Table of band gap, electron affinity, ionisation energy and mean nearest-neighbour distance for films that contain gallium

This table holds calculated values, not measured ones: the band gap, electron affinity, ionisation energy and mean nearest-neighbour distance of 14 films that contain gallium, obtained with LDA in GPAW.

| crystal | crystal structure | film | band gap (eV) | electron affinity (eV) | ionisation energy (eV) | mean nearest-neighbour distance (Å) |
|---|---|---|---|---|---|---|
| Ga2O3(0001) | R-3c | 9.0 Å | 2.9 | 4.517 | 7.4 | 1.8927 |
| Ga2S3(100) | Imm2 | 3.6 Å | 2.6 | 3.787 | 6.4 | 2.1977 |
| AgGaS2(110) | I-42d | 4.0 Å | 2.4 | 4.045 | 6.5 | 2.2671 |
| GaAlP2(100) | Pmn2_1 | 3.8 Å | 2.0 | 4.069 | 6.1 | 2.2835 |
| AlGa4As5(010) | Cm | 4.0 Å | 1.6 | 3.944 | 5.5 | 2.3829 |
| Ga3AlAs4(010) | Cm | 7.9 Å | 1.4 | 4.095 | 5.5 | 2.4108 |
| Ga2AsP(110) | – | 8 Å, As at the surface | 0.9 | 4.295 | 5.2 | 2.3477 |
| BeGaAgS3(100) | P-1 | 14.6 Å | 0.9 | 5.548 | 6.4 | 2.1678 |
| GaAs(10-10) | wurtzite | 13.7 Å | 0.8 | 4.227 | 5.1 | 2.4133 |
| GaInSbAs(11-20) | R3m | 8.5 Å | 0.8 | 4.184 | 4.9 | 2.5409 |
| GaTlSe2(100) | I4/mcm | 7.8 Å | 0.7 | 5.148 | 5.9 | 2.6023 |
| GaCuSe2(110) | I-42d | 5.9 Å | 0.5 | 4.979 | 5.5 | 2.3375 |
| GaInSb2(11-20) | P3m1 | 6.6 Å | 0.4 | 4.674 | 5.1 | 2.6534 |
| Ga2Te3(010) | Cc | 14.2 Å | 0.4 | 4.647 | 5.1 | 2.5641 |

The largest mean nearest-neighbour distance in the table belongs to GaInSb2(11-20), at 2.6534 Å, and the smallest to Ga2O3(0001), at 1.8927 Å. A larger mean nearest-neighbour distance usually goes with a lower ionisation energy here. GaTlSe2(100) and Ga2AsP(110) go against this: with 2.6023 Å against 2.3477 Å, GaTlSe2(100) has the larger mean nearest-neighbour distance, while its ionisation energy (5.9 eV) is higher than that of Ga2AsP(110) (5.2 eV).